## Current results on minimum direct gaps for crystals of space group C2

In this round I calculated minimum direct gaps for 6 crystals of space group C2 using GPAW with rSCAN, and I list the values here. The crystal structures used here had already been relaxed with r2SCAN before I ran these calculations. The mean atomic mass in the table is not a calculated result. It follows directly from the formula of each crystal.

```
crystal      mean atomic mass (u)  minimum direct gap (eV)
Sc3Al2InN6                     32                      2.1
Sc3Ga2InN6                     39                      2.2
AlIn3Sb2As2                    96                      0.5
In5As3P2                       86                      0.4
Si2SnCO8                       26                      3.8
AlIn3As2P2                     73                      1.1
```

I find the largest minimum direct gap for Si2SnCO8, at 3.8 eV, and the smallest minimum direct gap for In5As3P2, at 0.4 eV. As far as I can see, the minimum direct gap tends to run against the mean atomic mass: where the mean atomic mass is higher, the minimum direct gap is usually smaller. The trend does not hold for Sc3Ga2InN6 and Sc3Al2InN6. Although the mean atomic mass of Sc3Ga2InN6 is higher (39 u compared with 32 u), its minimum direct gap of 2.2 eV is larger than the 2.1 eV of Sc3Al2InN6. The mean minimum direct gap differs between the two groups, at 0.7 eV for the 3 crystals that contain arsenic and 2.7 eV for all others.